**Band gap on the k-point mesh and maximum atomic spin moment of crystals of four elements**

This table covers 13 crystals of four elements. Listed are band gap on the k-point mesh and maximum atomic spin moment, calculated at the r2SCAN level with VASP. Before the calculations, each structure was relaxed with PBE+U. Zero stands for any gap under 0.1 eV. Mean atomic mass comes directly from the chemical formula, not from the calculations.

\begin{tabular}{lrrrr}
\hline
crystal & structure & gap on the k-point mesh (eV) & mean atomic mass (u) & max. spin moment of an atom (μB) \\
\hline
HfMnInF7 & Cmcm & 3.84 & 48 & 4.65 \\
CsRbCr2F8 & Pmmn & 2.37 & 40 & 2.85 \\
K2FeTe2O6 & C2/m & 1.08 & 44 & 3.65 \\
SrLiV2F11 & I4/m & 1.06 & 27 & 1.01 \\
NaGa3Co2O8 & Pmna & 0.93 & 34 & 3.03 \\
KMnFeF6 & C2/c & 0.63 & 29 & 4.57 \\
RbNbV3O9 & Pmn2\_1 & 0.37 & 34 & 1.09 \\
SrNi2B2O6 & I4/mcm & 0.12 & 29 & 1.60 \\
BaMn6CoO12 & R-3 & 0.00 & 36 & 3.84 \\
V4Mn3CdO12 & C2/m & 0.00 & 34 & 4.35 \\
CaCo2B2O7 & R3c & 0.00 & 24 & 2.96 \\
Ba3NiIr2O9 & P6\_3/mmc & 0.00 & 67 & 1.73 \\
Sr2Cr2CoO6 & I4/mmm & 0.00 & 39 & 3.47 \\
\hline
\end{tabular}

Mean band gap on the k-point mesh is 1.98 eV for the 4 crystals that contain fluorine and 0.28 eV for the rest. In this table, band gap on the k-point mesh and mean atomic mass show no clear relation.